The elastic constant C11 and transverse speed of sound of crystals that contain scandium

In this table you will find 12 crystals that contain scandium. I computed their elastic constant C11 and transverse speed of sound with PET-OMat-S, running UPET 0.3.1.

```
crystal      structure  C11 (GPa)  transverse speed of sound (km/s)
ScBi         rock salt     123.76                             1.843
MgScTlAg         F-43m      79.06                             1.874
ScHfSn          P4/nmm      95.70                             2.026
ScIn3C3          P-6m2     149.82                             2.049
ScSe         NiAs type     115.47                             2.899
ScTaRu2        Heusler     388.66                             3.075
Sc3AlGe          Pm-3m     165.78                             3.527
ScN        zinc blende     176.14                             3.831
Sc3InC           Pm-3m     201.04                             4.184
Y2Sc2InN5          R3m     325.42                             4.292
YSc3InN5           R3m     348.32                             4.561
ScAl5N6             R3     325.54                             5.482
```

If we sort the table by elastic constant C11, MgScTlAg comes at one end with 79.06 GPa and ScTaRu2 at the other with 388.66 GPa. Broadly, I see transverse speed of sound and elastic constant C11 rising and falling together here, in the sense that a higher transverse speed of sound tends to come with a higher elastic constant C11. I would point to Sc3InC and ScTaRu2 as a case that goes against this. Although Sc3InC has the higher transverse speed of sound (4.184 km/s, compared with 3.075 km/s), its elastic constant C11 (201.04 GPa) is lower than that of ScTaRu2 (388.66 GPa). Here is another case that does not fit. Compared with ScBi, ScHfSn has the higher transverse speed of sound, 2.026 km/s against 1.843 km/s, and still its elastic constant C11 is lower: 95.70 GPa as opposed to 123.76 GPa. Among the 4 crystals that contain nitrogen, the elastic constant C11 averages 293.86 GPa. Among the others it averages 164.91 GPa.

Keep in mind that some of these crystals exist only on paper, and calculations like these do not show which of them can be made.